Crystals that contain manganese: band gap and net spin moment per atom

Here are 8 crystals that contain manganese, each with its band gap and net spin moment per atom as calculated with PBE0 in VASP. The structures come from an earlier relaxation with PBE.

<table>
<tr><th>crystal</th><th>band gap (eV)</th><th>net moment per atom (μB)</th></tr>
<tr><td>V2Mn2O7 (C2/m)</td><td>2.0</td><td>0.91</td></tr>
<tr><td>MnSe (wurtzite)</td><td>2.4</td><td>2.50</td></tr>
<tr><td>Mn3CdSe4 (P3m1)</td><td>2.3</td><td>1.88</td></tr>
<tr><td>MnCdSe2 (R3m)</td><td>2.1</td><td>1.25</td></tr>
<tr><td>MnCdTe2 (Pmmm)</td><td>0.0</td><td>0.02</td></tr>
<tr><td>MnZn4S5 (P3m1)</td><td>3.0</td><td>0.50</td></tr>
<tr><td>NaMn7O7F (P3m1)</td><td>0.8</td><td>2.19</td></tr>
<tr><td>MnCd4S5 (P3m1)</td><td>2.4</td><td>0.50</td></tr>
</table>

In this set, the band gap and the net spin moment per atom seem to vary independently of each other. The largest net spin moment per atom belongs to MnSe (2.50 μB), the smallest net spin moment per atom to MnCdTe2 (0.02 μB).